The table below lists the mean nearest-neighbour distance and extinction coefficient at 589 nm of 6 crystals that contain silicon, calculated with rMS-RPBEl in VASP.

\begin{tabular}{lrrr}
\hline
crystal & structure & mean nearest-neighbour distance (Å) & extinction coefficient at 589 nm \\
\hline
FeRuSi4 & Pmma & 2.340 & 1.69 \\
FeSi2 & P4/mmm & 2.342 & 2.13 \\
FeRuSi4 & P4/mmm & 2.360 & 1.81 \\
RuSi2 & P4/mmm & 2.379 & 1.25 \\
CdSiAs2 & I-42d & 2.452 & 0.93 \\
SiSnAs2 & I-42d & 2.511 & 3.64 \\
\hline
\end{tabular}

Sorting the entries by extinction coefficient at 589 nm gives no recognizable pattern in the mean nearest-neighbour distance. Among these crystals, the highest extinction coefficient at 589 nm belongs to SiSnAs2, at 3.64, and the lowest to CdSiAs2, at 0.93.